Values of formation energy, density and volume per atom calculated for crystals that contain silicon

We calculated the formation energy, density and volume per atom of 11 crystals that contain silicon with BEEF-vdW in VASP 6.6.1 and list the results below. Unlike the other columns, the mean atomic mass comes from the formula, not from the calculations.

```json
[
  {"crystal": "LaYSi2O7", "structure": "C2", "mean atomic mass (u)": 36, "formation energy (eV/atom)": -3.29, "density (g/cm³)": 4.2, "volume per atom (Å³)": 14.130},
  {"crystal": "HfSiO4", "structure": "I4_1/amd", "mean atomic mass (u)": 45, "formation energy (eV/atom)": -3.23, "density (g/cm³)": 6.8, "volume per atom (Å³)": 10.993},
  {"crystal": "Sr2SiGeO6", "structure": "P4/mmm", "mean atomic mass (u)": 37, "formation energy (eV/atom)": -2.49, "density (g/cm³)": 5.7, "volume per atom (Å³)": 10.820},
  {"crystal": "Si3N4", "structure": "P6_3/m", "mean atomic mass (u)": 20, "formation energy (eV/atom)": -1.07, "density (g/cm³)": 3.2, "volume per atom (Å³)": 10.561},
  {"crystal": "TiTa2Si6", "structure": "C222", "mean atomic mass (u)": 64, "formation energy (eV/atom)": -0.50, "density (g/cm³)": 7.4, "volume per atom (Å³)": 14.406},
  {"crystal": "NiSi", "structure": "Pnma", "mean atomic mass (u)": 43, "formation energy (eV/atom)": -0.45, "density (g/cm³)": 5.9, "volume per atom (Å³)": 12.278},
  {"crystal": "NiSi", "structure": "rock salt", "mean atomic mass (u)": 43, "formation energy (eV/atom)": 0.06, "density (g/cm³)": 5.4, "volume per atom (Å³)": 13.414},
  {"crystal": "Si3P4", "structure": "P6_3/m", "mean atomic mass (u)": 30, "formation energy (eV/atom)": 0.10, "density (g/cm³)": 2.3, "volume per atom (Å³)": 21.741},
  {"crystal": "MgZn7Si4", "structure": "P-43m", "mean atomic mass (u)": 50, "formation energy (eV/atom)": 0.10, "density (g/cm³)": 4.6, "volume per atom (Å³)": 17.961},
  {"crystal": "Si3As4", "structure": "P6_3/m", "mean atomic mass (u)": 55, "formation energy (eV/atom)": 0.24, "density (g/cm³)": 3.5, "volume per atom (Å³)": 25.782},
  {"crystal": "Si3Sb4", "structure": "P6_3/m", "mean atomic mass (u)": 82, "formation energy (eV/atom)": 0.42, "density (g/cm³)": 4.1, "volume per atom (Å³)": 33.395}
]
```

Ordered by formation energy, the crystals fall roughly into the same order of volume per atom. Compared with LaYSi2O7, Si3N4 has a higher formation energy (-1.07 eV/atom against -3.29 eV/atom) but a smaller volume per atom (10.561 Å³ against 14.130 Å³), contrary to the trend. Si3Sb4 has the highest formation energy in the table, at 0.42 eV/atom, and LaYSi2O7 the lowest, at -3.29 eV/atom. The 3 crystals that contain oxygen have a mean formation energy of -3.00 eV/atom, the others one of -0.14 eV/atom.